We calculated the formation energy, volume per atom and density for 12 crystals that contain aluminium and collected the results in the table below. The method was LDA, and the program was the unnamed code. We did not calculate the mean atomic mass. It came straight from the formula of each crystal. Keep in mind that LDA usually underestimates volumes a little, which makes the densities slightly too high.

| crystal | structure | formation energy (eV/atom) | mean atomic mass (u) | volume per atom (Å³) | density (g/cm³) |
|---|---|---|---|---|---|
| ScAl3Ga2N6 | C2/m | -1.244 | 29.12 | 8.93 | 5.42 |
| TiAlO3 | R3c | -3.208 | 24.57 | 9.20 | 4.44 |
| ScAl2GaO6 | R3 | -3.199 | 26.46 | 9.29 | 4.73 |
| ScAlO3 | R3c | -3.631 | 23.99 | 9.45 | 4.22 |
| AlGa2N3 | P6_3mc | -1.076 | 34.74 | 10.78 | 5.35 |
| Al4C3 | R-3m | -0.140 | 20.57 | 11.20 | 3.05 |
| AlCu | CsCl type | -0.167 | 45.26 | 12.49 | 6.02 |
| Al2NiCu | Cmmm | -0.385 | 44.05 | 13.76 | 5.32 |
| Mg3AlCd3 | Cm | -0.037 | 62.45 | 19.67 | 5.27 |
| GaAlP2 | Cm | -0.502 | 39.66 | 19.83 | 3.32 |
| Al5Sb4As | P4/mmm | 0.153 | 69.69 | 20.44 | 5.66 |
| Al3Ga4InSb8 | R3m | -0.118 | 90.55 | 28.68 | 5.24 |

Looking down the volume per atom column, we found the largest value for Al3Ga4InSb8 (28.68 Å³) and the smallest for ScAl3Ga2N6 (8.93 Å³). Next we compared the formation energy with the volume per atom. Crystals with a higher formation energy mostly had a larger volume per atom as well, though not in every case. Not all crystals followed this. Compared with ScAlO3, ScAl3Ga2N6 had a higher formation energy, -1.244 eV/atom against -3.631 eV/atom, and still a smaller volume per atom, 8.93 Å³ against 9.45 Å³.